Summary of band gaps for crystals of space group Cmmm

The following table summarises band gaps for 9 crystals of space group Cmmm. The values were computed in VASP at the r2SCANh level. Relaxation of the structures had been carried out beforehand with PBEsol. Mean atomic masses were determined from the formulae and are not outputs of the calculations.

<table>
<tr><th>crystal</th><th>band gap (eV)</th><th>mean atomic mass (u)</th></tr>
<tr><td>TiSi3O8</td><td>3.2</td><td>22</td></tr>
<tr><td>Mg5ZnO6</td><td>4.5</td><td>24</td></tr>
<tr><td>Mg5ZnS6</td><td>2.5</td><td>32</td></tr>
<tr><td>ZrTiO4</td><td>3.3</td><td>34</td></tr>
<tr><td>SiGeSn2O8</td><td>3.1</td><td>39</td></tr>
<tr><td>TiTeO4</td><td>1.5</td><td>40</td></tr>
<tr><td>GeSnO4</td><td>2.6</td><td>43</td></tr>
<tr><td>ZrTeO4</td><td>2.0</td><td>47</td></tr>
<tr><td>Mg5ZnSe6</td><td>1.7</td><td>55</td></tr>
</table>

The band gap and the mean atomic mass tend to move in opposite directions, a larger band gap usually being accompanied by a lower mean atomic mass. One departure from this is found for SiGeSn2O8 compared with Mg5ZnS6. The band gap is larger for SiGeSn2O8 (3.1 eV against 2.5 eV), but the mean atomic mass is higher (39 u against 32 u). A further exception is found for ZrTeO4 and TiTeO4: ZrTeO4 has the larger band gap (2.0 eV against 1.5 eV), yet its mean atomic mass is higher (47 u against 40 u). With one element moved down its group and the rest kept, the band gap drops step by step (Mg5ZnO6 4.5 eV, Mg5ZnS6 2.5 eV, Mg5ZnSe6 1.7 eV).